**Hydrogen interstitials: defect formation energy and maximum shift of a host atom**

Below are defect formation energy and maximum shift of a host atom for 12 hydrogen interstitials, as obtained from calculations with MACE-MPA-0 in MACE.

| crystal | crystal structure | defect | defect formation energy (eV) | max. shift of a host atom (Å) |
|---|---|---|---|---|
| HfN | rock salt | H interstitial, cell of 33 atoms | 0.9 | 0.15 |
| SiC | zinc blende | H interstitial, cell of 33 atoms | 1.8 | 0.16 |
| Ca3ZnCu2O6 | P2/m | H interstitial, cell of 25 atoms | 0.0 | 0.71 |
| RuSi | CsCl type | H interstitial, cell of 33 atoms | 1.4 | 0.14 |
| Si3Ge10Sn3 | Imm2 | H interstitial, cell of 33 atoms | 0.8 | 0.52 |
| Si5SnC6 | P31m | H interstitial, cell of 37 atoms | 1.5 | 0.63 |
| LaYO3 | Cm | H interstitial, cell of 31 atoms | 0.7 | 0.47 |
| Si | I4_1/amd | H interstitial, +1% biaxial strain in the (001) plane, cell of 33 atoms | 1.1 | 0.44 |
| PdO | P4_2/mmc | H interstitial, cell of 33 atoms | 0.1 | 0.11 |
| ThPd3 | P6_3/mmc | H interstitial, cell of 33 atoms | 0.3 | 0.06 |
| ZnCdTe2 | P3m1 | H interstitial, cell of 37 atoms | 1.2 | 0.69 |
| MgGa2O4 | Imma | H interstitial, cell of 29 atoms | 0.9 | 0.24 |

The defect formation energy ranges from 0.0 eV for the H interstitial in Ca3ZnCu2O6 to 1.8 eV for the H interstitial in SiC. Defect formation energy and maximum shift of a host atom show no consistent connection in these data. The mean defect formation energy is 1.3 eV among the 5 crystals that contain silicon and 0.6 eV among the rest. All defects considered are neutral. Their energies are given for atoms exchanged with the pure elements.